**The band gap and effective electron mass of crystals that contain oxygen**

For 9 crystals that contain oxygen, the band gap and effective electron mass were calculated with PBEsol, using GPAW 26.7.0. The results are collected in the table that follows. The column for mean atomic mass stands apart from the others, since it is obtained from the formula alone.

| crystal | structure | band gap (eV) | electron mass (mₑ) | mean atomic mass (u) |
|---|---|---|---|---|
| Mg3ZnSi2O8 | P-3m1 | 3.98 | 0.4 | 23 |
| MgZn4O5 | P3m1 | 0.89 | 0.2 | 37 |
| BaZrAl2O6 | I-42m | 3.02 | 2.1 | 38 |
| BaSr2Ti3O9 | Cmmm | 1.81 | 0.6 | 40 |
| ZrSnO4 | Cmmm | 2.20 | 0.4 | 46 |
| CaZrTa2O8 | C2 | 3.52 | 1.1 | 52 |
| HfSn2O6 | P-3m1 | 1.53 | 0.3 | 57 |
| CaSn2PbO6 | P4mm | 1.35 | 0.3 | 58 |
| ZrSnPb2O6 | I4/m | 2.20 | 0.3 | 72 |

Crystals with a larger band gap tend, on the whole, to have a larger effective electron mass as well. The tendency does not hold everywhere. For Mg3ZnSi2O8, the band gap is 3.98 eV, above the 3.02 eV of BaZrAl2O6, but the effective electron mass of Mg3ZnSi2O8, 0.4 mₑ, is smaller than that of BaZrAl2O6, 2.1 mₑ. Among these crystals, Mg3ZnSi2O8 has the largest band gap, at 3.98 eV, and MgZn4O5 the smallest, at 0.89 eV.